**Outward shift of the neighbours and maximum shift of a host atom of point defects in crystals that contain gallium**

Calculations with PBEsol in GPAW gave the outward shift of the neighbours and maximum shift of a host atom of 9 point defects in crystals that contain gallium, which are listed in the table.

```
crystal     crystal structure                                                       defect  mean outward shift of neighbours (Å)  max. shift of a host atom (Å)
AlGaInAs3                Imm2         As vacancy (next to 2 Al and 2 Ga), cell of 29 atoms                                 −0.20                            0.6
AlGa5As6                 P3m1                   Ga vacancy (site 2 of 5), cell of 35 atoms                                 −0.31                            0.4
AlGa4As5                  R3m                   Ga vacancy (site 4 of 4), cell of 39 atoms                                 −0.24                            0.3
YGa3                 P6_3/mmc                                  Y vacancy, cell of 23 atoms                                 −0.17                            0.3
NbVGa6                   C2/m    Ga vacancy (next to 8 Ga, 3 Nb and 1 V), cell of 23 atoms                                 −0.08                            0.2
AlGaAg2Se4                I-4                          Ag-on-Al antisite, cell of 32 atoms                                  0.12                            0.1
Li2GaAu                 F-43m  Au-on-Li antisite (next to 4 Ga and 4 Li), cell of 32 atoms                                 −0.01                            0.1
Al2GaAs3                 C2/m                          As-on-Ga antisite, cell of 30 atoms                                  0.00                            0.0
Al11Ga                   Amm2            Ga-on-Al antisite (site 8 of 8), cell of 36 atoms                                  0.01                            0.0
```

- In most pairs of crystals, the one with the larger maximum shift of a host atom had the smaller outward shift of the neighbours.
- An example that did not follow was the Ag-on-Al antisite in AlGaAg2Se4 against the As-on-Ga antisite in Al2GaAs3. The maximum shift of a host atom was 0.1 Å for the Ag-on-Al antisite in AlGaAg2Se4 and 0.0 Å for the As-on-Ga antisite in Al2GaAs3, yet the outward shift of the neighbours of the Ag-on-Al antisite in AlGaAg2Se4 (0.12 Å) was larger than that of the As-on-Ga antisite in Al2GaAs3 (0.00 Å).
- The 4 crystals that contain arsenic averaged −0.19 Å in outward shift of the neighbours, while all other crystals averaged −0.03 Å.
- At the two ends of the range of outward shift of the neighbours stood the Ag-on-Al antisite in AlGaAg2Se4 with 0.12 Å and the Ga vacancy in AlGa5As6 with −0.31 Å.